### Transverse speed of sound and lattice parameter c of crystals with the wurtzite structure

Calculated with PET-OMAD-S in UPET: transverse speed of sound and lattice parameter c of 11 crystals with the wurtzite structure.

| crystal | transverse speed of sound (km/s) | c (Å) |
|---|---|---|
| GeSn | 2.09 | 7.1104 |
| LiBr | 1.35 | 6.6096 |
| ZnSe | 2.33 | 6.5378 |
| CuBr | 1.34 | 6.4978 |
| SiGe | 3.46 | 6.4418 |
| CdO | 1.41 | 5.6713 |
| BeS | 5.15 | 5.6312 |
| ZnO | 2.59 | 5.2181 |
| GaN | 4.09 | 5.1873 |
| SiC | 7.61 | 5.0499 |
| BeO | 6.88 | 4.3779 |

7.1104 Å for GeSn is the largest lattice parameter c listed. The smallest is 4.3779 Å, for BeO. Transverse speed of sound and lattice parameter c tend to move in opposite directions. A higher transverse speed of sound usually comes with a smaller lattice parameter c. GeSn and CuBr go against this. GeSn has the higher transverse speed of sound (2.09 km/s against 1.34 km/s), yet its lattice parameter c is larger: 7.1104 Å against 6.4978 Å. Split the table into the 3 crystals that contain oxygen and the rest. The mean lattice parameter c is 5.0891 Å in the first group and 6.1332 Å in the second.